**Films that contain molybdenum and their mean nearest-neighbour distance and surface energy**

For 19 films that contain molybdenum, the table gives the mean nearest-neighbour distance and surface energy. These values come from calculations with PET-OMat-S, carried out in UPET.

| crystal | crystal structure | film | mean nearest-neighbour distance (Å) | surface energy (J/m²) |
|---|---|---|---|---|
| ZrMoN2(11-20) | P-6m2 | 4.4 Å | 2.091 | 1.811 |
| VNi4Mo(110) | C2/m | 7.4 Å | 2.456 | 2.868 |
| TiMo2(010) | P2_1/m | 4.4 Å | 2.485 | 2.341 |
| CoRu3Mo3(11-20) | R3m | 6.7 Å | 2.552 | 2.435 |
| Ti2AlMo(110) | Heusler | 6.7 Å | 2.685 | 2.023 |
| CoNiMoSi3(11-20) | R3m | 5.7 Å | 2.309 | 1.810 |
| TiMo8(110) | I4/mmm | 13.3 Å | 2.674 | 2.801 |
| HfFe2MoSb2(11-20) | R3m | 4.2 Å | 2.381 | 1.554 |
| NbWMoSi6(100) | Fmm2 | 4.6 Å | 2.534 | 1.896 |
| Ru2Mo(110) | C2/m | 5.2 Å | 2.532 | 2.822 |
| WMo(010) | Cmme | 4.4 Å | 2.583 | 2.844 |
| HfMoN2(11-20) | P-6m2 | 6.0 Å | 2.088 | 1.107 |
| NiMoSi(110) | half-Heusler | 7.9 Å | 2.380 | 1.599 |
| CrMo2(110) | I4/mmm | 10.9 Å | 2.548 | 2.764 |
| Ba2ZnMoO6(110) | Fm-3m | 8.7 Å | 2.114 | 0.693 |
| TiMo(010) | Cmmm | 9.3 Å | 2.669 | 1.940 |
| CoMo2S4(110) | C2/m | 9.2 Å | 2.297 | 0.778 |
| RuMoSi(110) | half-Heusler | 6.1 Å | 2.446 | 2.282 |
| TaWMoP3(11-20) | P3m1 | 6.5 Å | 2.429 | 2.249 |

If we compare the surface energy with the mean nearest-neighbour distance, we find that the two rise together for the most part. The tendency does not always hold. For VNi4Mo(110) the surface energy is 2.868 J/m², for Ti2AlMo(110) it is 2.023 J/m². The mean nearest-neighbour distance of VNi4Mo(110) is 2.456 Å, which is smaller than the 2.685 Å of Ti2AlMo(110). No crystal in the table exceeds VNi4Mo(110) in surface energy, which reaches 2.868 J/m² there, and none falls below Ba2ZnMoO6(110), at 0.693 J/m².